Crystals that contain iron: Young's modulus and bulk modulus

Here we collect 15 crystals that contain iron. For each one the table gives the Young's modulus and bulk modulus, calculated with MACE-MPA-0 using MACE.

\begin{tabular}{lrr}
\hline
crystal & Young's modulus (GPa) & bulk modulus (GPa) \\
\hline
FeCu3Sb2 (P4mm) & 78.9 & 86 \\
LiGa4Fe6 (R-3m) & 130.3 & 112 \\
FeN (rock salt) & 131.6 & 86 \\
Fe9AuSn2 (Cmmm) & 158.7 & 148 \\
Y2Fe5Ni5 (Amm2) & 159.8 & 121 \\
FeCo2Pd5 (Pm) & 164.7 & 170 \\
Fe3Co3Ni2Pd (P31m) & 174.2 & 166 \\
Mn2FeNi4Pd (P-4m2) & 200.1 & 150 \\
Zn2Fe6BN (P4/mmm) & 215.0 & 194 \\
Fe2NiCuPt4 (Pmma) & 223.3 & 215 \\
FeNi2Pd (P4/mmm) & 233.3 & 186 \\
MnFeNi5Pd (Amm2) & 238.4 & 190 \\
FeNi2Pt (Pm) & 243.6 & 204 \\
FeCo2Pt3 (P4/mmm) & 268.9 & 225 \\
FeNi2Re (Pmmm) & 274.5 & 222 \\
\hline
\end{tabular}

- On the whole, a higher Young's modulus goes with a higher bulk modulus in this table. Expect some exceptions.
- The tendency does not hold for Mn2FeNi4Pd and FeCo2Pd5. The Young's modulus of Mn2FeNi4Pd is 200.1 GPa and that of FeCo2Pd5 is 164.7 GPa, but the bulk modulus of Mn2FeNi4Pd (150 GPa) is lower than that of FeCo2Pd5 (170 GPa).
- A further counterexample: FeNi2Pd has a higher Young's modulus than Zn2Fe6BN (233.3 GPa and 215.0 GPa), yet the bulk modulus of FeNi2Pd is lower, at 186 GPa against 194 GPa for Zn2Fe6BN.